## Comparing mean nearest-neighbour distance and band gap in films that contain nitrogen

Here we have 15 films that contain nitrogen, and for each one the table lists the mean nearest-neighbour distance and band gap, all calculated with PBE in VASP.

<table>
<tr><th>crystal</th><th>crystal structure</th><th>film</th><th>mean nearest-neighbour distance (Å)</th><th>band gap (eV)</th></tr>
<tr><td>Si2CN4(100)</td><td>Aea2</td><td>13.8 Å</td><td>1.49</td><td>3.7</td></tr>
<tr><td>Al4GaN5(10-10)</td><td>–</td><td>14 Å, Ga at the surface</td><td>1.87</td><td>2.4</td></tr>
<tr><td>NbNO(110)</td><td>I4_1md</td><td>4.2 Å</td><td>1.88</td><td>1.1</td></tr>
<tr><td>AlGaInN3(11-20)</td><td>P3m1</td><td>9.9 Å</td><td>1.93</td><td>0.9</td></tr>
<tr><td>InAlN2(110)</td><td>I-42d</td><td>5.0 Å</td><td>1.90</td><td>0.6</td></tr>
<tr><td>GaInAsN(11-20)</td><td>R3m</td><td>5.7 Å</td><td>2.10</td><td>0.3</td></tr>
<tr><td>MoN(101)</td><td>I4/mmm</td><td>11.0 Å</td><td>1.99</td><td>0.0</td></tr>
<tr><td>ZrN(10-10)</td><td>NiAs type</td><td>8.3 Å</td><td>2.24</td><td>0.0</td></tr>
<tr><td>Zr3CN2(001)</td><td>I4/mmm</td><td>14.0 Å</td><td>2.27</td><td>0.0</td></tr>
<tr><td>HfN(001)</td><td>rock salt</td><td>13.6 Å</td><td>2.21</td><td>0.0</td></tr>
<tr><td>Hf4CN(100)</td><td>Cmmm</td><td>3.8 Å</td><td>2.20</td><td>0.0</td></tr>
<tr><td>TaVN2(11-20)</td><td>P-6m2</td><td>7.2 Å</td><td>2.04</td><td>0.0</td></tr>
<tr><td>Ti3CN2(100)</td><td>P2_1/m</td><td>5.2 Å</td><td>1.93</td><td>0.0</td></tr>
<tr><td>TiN(110)</td><td>rock salt</td><td>4.5 Å</td><td>2.06</td><td>0.0</td></tr>
<tr><td>TiMoN(100)</td><td>I-4m2</td><td>6.4 Å</td><td>2.04</td><td>0.0</td></tr>
</table>

Most of the time, the crystal with the larger band gap is the one with the smaller mean nearest-neighbour distance. Not every pair fits. With 0.3 eV, GaInAsN(11-20) has a larger band gap than Ti3CN2(100) (0.0 eV), and still its mean nearest-neighbour distance of 2.10 Å is larger than that of Ti3CN2(100), 1.93 Å.